### Crystals of space group P4/mbm: calculated formation energy and net spin moment per atom

Listed below are 16 crystals of space group P4/mbm together with their formation energy and net spin moment per atom. These values were obtained from calculations with PBE performed in VASP. The mean atomic mass given in the table was not a result of the calculations but followed directly from the chemical formula.

```
crystal     mean atomic mass (u)  formation energy (eV/atom)  net moment per atom (μB)
TiMn2Ir5C2                   114                       0.179                     0.000
V3Pt5C2                      115                       0.168                     0.007
Mg2VAu5B2                    111                       0.099                     0.000
La7Mn2Al                     111                       0.077                     0.447
La7Co2Ag                     120                      -0.130                     0.000
Lu2InFe2                     115                      -0.176                     0.629
Hf2InFe2                     117                      -0.178                     0.567
Zn2Ni5B2As                    52                      -0.189                     0.000
Ti3Fe4RuC2                    49                      -0.282                     0.000
Lu2InCo2                     117                      -0.315                     0.172
Y2MgNi2                       64                      -0.381                     0.000
Hf3Fe5B2                      84                      -0.461                     0.130
Ta2CrB2                       87                      -0.702                     0.000
Sc2FeIr5B2                   113                      -0.710                     0.428
Hf9Co2As4                    135                      -0.734                     0.000
Y9Co2As4                      81                      -0.853                     0.000
```

The highest formation energy in the table was found for TiMn2Ir5C2 (0.179 eV/atom), the lowest for Y9Co2As4 (-0.853 eV/atom). Ordering the crystals by formation energy did not bring their mean atomic mass into any evident pattern. For the rest of the table the mean formation energy was -0.358 eV/atom, whereas for the 3 crystals that contain carbon it was 0.022 eV/atom.

The calculations gave no indication of whether every crystal considered could be synthesized. Some were known only as hypothetical structures.